### Table of band gap and lattice parameter c for crystals of space group R3 that contain sulfur

Here are 6 crystals of space group R3 that contain sulfur with their band gap and lattice parameter c. The values come from LDA calculations run in CP2K 2026.2.

```
crystal    band gap (eV)  c (Å)
Mg5ZnS6             2.86  19.17
Ni3SO6              0.25  12.96
Cr2AlCuS6           0.00  16.41
AlGaIn2S6           0.86  16.82
Sc2AlGaS6           1.36  16.62
Al2GaInS6           1.60  16.52
```

Mg5ZnS6 has the largest band gap in the table at 2.86 eV, and Cr2AlCuS6 the smallest at 0.00 eV. On the whole, lattice parameter c goes up with band gap: where the band gap is larger, the lattice parameter c tends to be larger too. Compare Al2GaInS6 and AlGaIn2S6: Al2GaInS6 has a band gap of 1.60 eV and AlGaIn2S6 one of 0.86 eV, so Al2GaInS6 has the larger band gap. Its lattice parameter c is smaller, though: 16.52 Å for Al2GaInS6, 16.82 Å for AlGaIn2S6. One thing to remember: LDA tends to underestimate band gaps relative to measurement. Keep in mind that some of these crystals exist only on paper. Calculations of this kind don't show which ones can be made.